Computed maximum gap near the Fermi level, defect formation energy and maximum shift of a host atom for a set of lithium interstitials

Calculated values of the maximum gap near the Fermi level, defect formation energy and maximum shift of a host atom are presented for 14 lithium interstitials. The calculations were carried out with GPAW at the PBE level.

```
crystal	crystal structure	defect	max. gap near the Fermi level (eV)	defect formation energy (eV)	max. shift of a host atom (Å)
Ga3AlAs4	Pm	Li interstitial, cell of 33 atoms	0.4	0.2	0.12
ZnS	I-4m2	Li interstitial, −1.5% biaxial strain in the (001) plane, cell of 33 atoms	2.0	1.0	0.10
Si7Ge	C2/m	Li interstitial, cell of 33 atoms	0.6	0.3	0.10
Si10GeSn	Cm	Li interstitial, cell of 25 atoms	0.3	0.2	0.10
Si5Ge	P3m1	Li interstitial, cell of 25 atoms	0.6	0.4	0.09
Si11Ge	C2	Li interstitial, cell of 37 atoms	0.6	0.3	0.09
SiGe	Imm2	Li interstitial, −1.2% biaxial strain in the (110) plane, cell of 33 atoms	0.4	0.5	0.09
GeC	zinc blende	Li interstitial, cell of 55 atoms	1.6	1.9	0.08
SiC	P6_3mc	Li interstitial, cell of 33 atoms	2.1	2.6	0.07
AlSb	zinc blende	Li interstitial, cell of 33 atoms	1.2	0.4	0.07
TiPtSi	half-Heusler	Li interstitial, cell of 25 atoms	0.9	0.3	0.07
Al3As2P	C222	Li interstitial, cell of 25 atoms	1.2	0.4	0.07
AlAs	zinc blende	Li interstitial, cell of 55 atoms	1.4	0.3	0.06
Si3Ge5	P3m1	Li interstitial, cell of 33 atoms	0.2	0.2	0.05
```

In broad terms, the maximum gap near the Fermi level tends to be larger where the defect formation energy is higher. One exception is the Li interstitial in SiGe relative to the Li interstitial in AlAs. The defect formation energy is 0.5 eV for the Li interstitial in SiGe and 0.3 eV for the Li interstitial in AlAs, but the maximum gap near the Fermi level of the Li interstitial in SiGe, 0.4 eV, is smaller than the 1.4 eV of the Li interstitial in AlAs. A mean maximum gap near the Fermi level of 0.6 eV is obtained for the 7 crystals that contain germanium, as opposed to 1.3 eV for the rest of the set. The Li interstitial in SiC shows the largest maximum gap near the Fermi level of the set (2.1 eV). At the other end lies the Li interstitial in Si3Ge5, with 0.2 eV.